For 7 crystals of space group F-43m, we report the densities of states near the Fermi level as obtained from calculations with PBE, run in CP2K. The geometries come from an earlier relaxation with r2SCAN and were kept as they were for the present calculations. The mean atomic mass listed here follows from the formula and is therefore independent of the calculations.

| crystal | DOS within 0.2 eV of the Fermi level (states/eV per atom) | mean atomic mass (u) |
|---|---|---|
| Au5Sn | 0.580 | 183.9 |
| CaAu5 | 0.324 | 170.8 |
| CdAu5 | 0.252 | 182.9 |
| NaLaHfNbO6 | 0.220 | 52.9 |
| BaSrHfNbO6 | 0.219 | 59.2 |
| LiAu5 | 0.202 | 165.3 |
| BaNaNbBiO6 | 0.173 | 55.8 |

In general, the mean atomic mass follows the density of states near the Fermi level: where the density of states near the Fermi level is higher, the mean atomic mass is usually higher too. An example that runs the other way is NaLaHfNbO6, whose density of states near the Fermi level of 0.220 states/eV per atom is higher than the 0.202 states/eV per atom of LiAu5, while its mean atomic mass, 52.9 u, is lower than the 165.3 u found for LiAu5. Splitting the table into the 3 crystals that contain niobium and all others gives mean densities of states near the Fermi level of 0.204 states/eV per atom and 0.340 states/eV per atom, respectively. The density of states near the Fermi level is highest for Au5Sn, with 0.580 states/eV per atom, and lowest for BaNaNbBiO6, with 0.173 states/eV per atom.